Calculated volumes per atom for crystals that contain silicon

Below are 11 crystals that contain silicon. Their volumes per atom come from calculations with PW91, run in SIESTA. The mean atomic mass is not a calculated result. It follows directly from the formula of each crystal.

\begin{tabular}{lrr}
\hline
crystal & mean atomic mass (u) & volume per atom (Å³) \\
\hline
Si3N4 (P31c) & 20.0 & 10.8 \\
Co3NiSi8 (Cmmm) & 38.3 & 13.1 \\
MoSi2 (P6\_222) & 50.7 & 13.7 \\
Co2RuSi6 (Immm) & 43.0 & 13.8 \\
Ni2Pd2SiGe3 (Pm) & 72.0 & 15.0 \\
Pt2Si (P-62m) & 139.4 & 15.0 \\
Ti4PdSi (P-6m2) & 54.3 & 15.9 \\
PdPtSiGe (Pm) & 100.6 & 16.2 \\
ZrSi2 (Cmcm) & 49.1 & 17.0 \\
PtMoSi (half-Heusler) & 106.4 & 17.4 \\
SiSn (Imm2) & 73.4 & 28.3 \\
\hline
\end{tabular}

Sorting the rows by volume per atom reveals a pattern. Crystals whose volume per atom is larger tend to have a mean atomic mass that is higher, though not in every case. Not every pair fits. Compare ZrSi2 (volume per atom 17.0 Å³, mean atomic mass 49.1 u) with Pt2Si (volume per atom 15.0 Å³, mean atomic mass 139.4 u). The volume per atom is larger for ZrSi2, and yet the mean atomic mass is lower. The volume per atom is largest for SiSn (28.3 Å³) and smallest for Si3N4 (10.8 Å³).